The table below lists the basal-plane product of resistivity and mean free path and volume per atom of 9 crystals of space group R-3m, all calculated with LDA in VASP.

| crystal | basal-plane product of resistivity and mean free path (×10⁻¹⁶ Ω m²) | volume per atom (Å³) |
|---|---|---|
| NiCu | 5.890 | 10.4 |
| NiIr | 4.324 | 12.3 |
| AlCu | 6.488 | 13.0 |
| RhIr | 3.453 | 13.6 |
| IrRu | 3.811 | 13.5 |
| TiVC2 | 10.858 | 9.1 |
| HfTiC2 | 27.684 | 10.9 |
| CuPt | 6.469 | 13.1 |
| PtIr | 4.336 | 14.4 |

As a rule, a larger basal-plane product of resistivity and mean free path tends to come with a smaller volume per atom in this table, though not in every case. An exception appears with AlCu and NiCu. Although AlCu has the larger basal-plane product of resistivity and mean free path (6.488 ×10⁻¹⁶ Ω m² against 5.890 ×10⁻¹⁶ Ω m²), its volume per atom of 13.0 Å³ is larger than the 10.4 Å³ of NiCu. Reading down the basal-plane product of resistivity and mean free path column, HfTiC2 has the largest value at 27.684 ×10⁻¹⁶ Ω m², and RhIr has the smallest at 3.453 ×10⁻¹⁶ Ω m². If we pick out the 4 crystals that contain iridium, their mean basal-plane product of resistivity and mean free path is 3.981 ×10⁻¹⁶ Ω m², compared with 11.478 ×10⁻¹⁶ Ω m² for the remaining ones.

As a rule, LDA slightly underestimates volumes and therefore slightly overestimates densities.